This table lists the elastic constant C44 and Poisson's ratio of 18 crystals that contain sulfur. All values were calculated with PBE+D3(BJ) in VASP 6.6.1.

```
crystal           C44 (GPa)  Poisson's ratio
Re2SeS3 (P3m1)         23.4             0.25
SiGeS4 (P-4m2)         12.1             0.25
WS2 (CdI2 type)        19.9             0.21
NbSeS (P6_3mc)          5.4             0.31
MoTeS (R3m)            23.7             0.22
TiTeS (P6_3mc)          7.5             0.34
In2SeS (P-3m1)          9.3             0.27
NbS2 (CdI2 type)       24.4             0.19
NbS2 (R3m)             12.6             0.26
NbSnSe2S2 (P3m1)       11.3             0.24
HfTiS4 (P-3m1)         15.5             0.20
TiS2 (Fd-3m)           42.8             0.25
AlGaSeS (P3m1)          9.5             0.25
HfPtSe3S (P3m1)        17.4             0.22
MoTeS (P6_3mc)         27.6             0.20
MoSeS (P6_3mc)         22.4             0.20
HfTeS (P6_3mc)          9.2             0.31
HfSnS4 (P-3m1)         10.8             0.23
```

As a rule, the elastic constant C44 is lower where the Poisson's ratio is higher. This is a tendency, not a strict law. TiS2 and HfTiS4 go against this tendency. TiS2 has the higher Poisson's ratio of the two (0.25 against 0.20), yet its elastic constant C44 (42.8 GPa) is higher than that of HfTiS4 (15.5 GPa).